## Films that contain lithium: surface energy and mean nearest-neighbour distance

Below are 11 films that contain lithium. For each, surface energy and mean nearest-neighbour distance were computed with PET-OMAD-S in UPET 0.3.1.

```
crystal,crystal structure,film,surface energy (J/m²),mean nearest-neighbour distance (Å)
Li5Mg(11-20),P-6m2,6.1 Å,0.5,2.9549
LiAg2Sn(110),Heusler,9.3 Å,0.7,2.7686
LiAg2(0001),P-3m1,6.8 Å,0.7,2.6903
Li2Ga(010),Cmcm,9.4 Å,1.2,2.6885
Li2ScAg2(110),C2/m,10.4 Å,1.0,2.6837
LiInCuAu(110),F-43m,8.8 Å,0.9,2.6498
LiGa2Ir(110),Heusler,8.5 Å,1.0,2.5431
LiZnP(110),half-Heusler,6.1 Å,0.7,2.4078
LiZnN(110),half-Heusler,5.2 Å,1.2,2.0324
LiTaO3(11-20),R3c,7.8 Å,1.5,1.9009
LiNbO3(11-20),R3c,10.4 Å,1.1,1.8772
```

Surface energy and mean nearest-neighbour distance run in opposite directions, as a rule. A higher surface energy mostly comes with a smaller mean nearest-neighbour distance. One exception is Li2Ga(010). Its surface energy is higher than that of LiZnP(110), 1.2 J/m² against 0.7 J/m². Yet its mean nearest-neighbour distance is larger, 2.6885 Å against 2.4078 Å. The surface energy ranges from 0.5 J/m² for Li5Mg(11-20) to 1.5 J/m² for LiTaO3(11-20).